This table covers 14 crystals that contain palladium. Their Poisson's ratio, transverse speed of sound and shear modulus were calculated with PET-OMAD-S using UPET. Mean atomic masses in the table come directly from the formulas, not from the calculations.

| crystal | structure | Poisson's ratio | transverse speed of sound (km/s) | shear modulus (GPa) | mean atomic mass (u) |
|---|---|---|---|---|---|
| Cs3KPd2Cl8 | Fmmm | 0.25 | 1.476 | 7 | 66.73 |
| Mg2Pd3O8 | P6_3mc | 0.32 | 3.034 | 53 | 38.14 |
| LuPdSb | half-Heusler | 0.30 | 2.016 | 41 | 134.38 |
| Cu2AgAuPd2Sn2 | Pm | 0.38 | 1.603 | 29 | 110.27 |
| HgPd3 | Cu3Au type | 0.40 | 1.567 | 34 | 129.96 |
| Ca2MgPd2 | Immm | 0.30 | 2.327 | 26 | 63.46 |
| Mg4Ag3PdSb4 | P-43m | 0.36 | 1.800 | 21 | 84.52 |
| Pd6Si2Ge | P-6 | 0.36 | 2.381 | 57 | 85.26 |
| Ag3Pd | Cu3Au type | 0.36 | 1.923 | 41 | 107.51 |
| PdRh | P4/mmm | 0.32 | 2.874 | 103 | 104.66 |
| PdTe | zinc blende | 0.47 | 0.853 | 5 | 117.01 |
| In3Pd2 | P-3m1 | 0.34 | 1.977 | 37 | 111.46 |
| Ti2Pd3MoGe3 | Amm2 | 0.34 | 2.650 | 63 | 80.98 |
| Pd3Ir | Cu3Au type | 0.32 | 2.523 | 94 | 127.87 |

Of the crystals listed, PdRh has the highest shear modulus, 103 GPa, and PdTe the lowest, 5 GPa. A higher shear modulus goes, on the whole, with a higher transverse speed of sound. Compared with Ca2MgPd2, Ag3Pd has a higher shear modulus, 41 GPa against 26 GPa. Even so, its transverse speed of sound of 1.923 km/s is lower than that of Ca2MgPd2, 2.327 km/s.